Films with (010) faces that contain oxygen: calculated electron affinity and band gap

Each of the 13 films with (010) faces that contain oxygen in the table was calculated with PBEsol in VASP, and the columns give the resulting electron affinity and band gap.

| crystal | crystal structure | film | electron affinity (eV) | band gap (eV) |
|---|---|---|---|---|
| ZrHfSe2O2(010) | – | 7 Å, Se at the surface | 4.287 | 0.2 |
| Cd2SnO4(010) | Pbam | 9.9 Å | 5.279 | 0.7 |
| ZrGeO4(010) | Cmmm | 10.0 Å | 6.273 | 0.7 |
| Si6As2N4O3(010) | – | 8 Å, As at the surface | 4.099 | 0.8 |
| MgZnO2(010) | C2/m | 6.0 Å | 3.908 | 1.0 |
| GaBSO2(010) | Ima2 | 18.0 Å | 5.040 | 1.2 |
| GaAuO3(010) | Cc | 12.5 Å | 4.990 | 1.4 |
| HfSnO4(010) | P2_1/m | 5.2 Å | 4.192 | 1.8 |
| In2SiSnO7(010) | Cm | 13.3 Å | 4.996 | 2.0 |
| Mg4ZnO5(010) | Immm | 4.2 Å | 2.400 | 2.7 |
| CdBiBrO2(010) | P2_1/m | 6.3 Å | 3.084 | 2.9 |
| CaCdS2O8(010) | Amm2 | 6.9 Å | 3.760 | 3.9 |
| KLaC2O6(010) | Cm | 10.4 Å | 2.107 | 4.1 |

The largest band gap in the table belongs to KLaC2O6(010) (4.1 eV), the smallest to ZrHfSe2O2(010) (0.2 eV). Where the band gap is larger, the electron affinity is usually smaller. Compare In2SiSnO7(010) and Si6As2N4O3(010): the band gap is 2.0 eV for In2SiSnO7(010) and 0.8 eV for Si6As2N4O3(010), yet the electron affinity of In2SiSnO7(010), 4.996 eV, is larger than that of Si6As2N4O3(010), 4.099 eV. GaBSO2(010) and ZrHfSe2O2(010) also break the tendency: GaBSO2(010) has the larger band gap, 1.2 eV compared with 0.2 eV, while its electron affinity of 5.040 eV is larger than the 4.287 eV of ZrHfSe2O2(010).